### Calculated substitution energy, change in volume per atom and density of states near the Fermi level for point defects in crystals that contain tungsten

The table holds calculated substitution energy, change in volume per atom and density of states near the Fermi level for 6 point defects in crystals that contain tungsten. All runs used LDA in the unnamed plane-wave code.

```
crystal    crystal structure                      defect  substitution energy (eV)  change in volume (%)  DOS within 0.4 eV of the Fermi level (states/eV per atom)
TiWC2                   R-3m  Cl-doped, cell of 52 atoms                     1.237                 2.327                                                        0.3
TiTaW2Mo4               R-3m  Hf-doped, cell of 32 atoms                     0.351                 0.806                                                        0.6
WMo2C3                 P-6m2  Hf-doped, cell of 24 atoms                     0.719                 1.587                                                        0.3
WSiGe                   Cmmm  As-doped, cell of 36 atoms                     0.958                 0.654                                                        0.2
Nb2VWO8                 P2/m  Se-doped, cell of 24 atoms                     6.153                 5.066                                                        0.5
Ti5WC6                  C2/m   B-doped, cell of 36 atoms                     0.443                 0.541                                                        0.3
```

The change in volume per atom is largest for Se-doped Nb2VWO8 and smallest for B-doped Ti5WC6, at 5.066 % and 0.541 % respectively. Crystals with a larger change in volume per atom mostly have a higher substitution energy as well, though not in every case. Hf-doped TiTaW2Mo4 and As-doped WSiGe do not fit the tendency. With 0.806 % against 0.654 %, Hf-doped TiTaW2Mo4 has the larger change in volume per atom, while its substitution energy of 0.351 eV is lower than the 0.958 eV of As-doped WSiGe. Defect energies are for neutral defects, with atoms exchanged with the pure elements.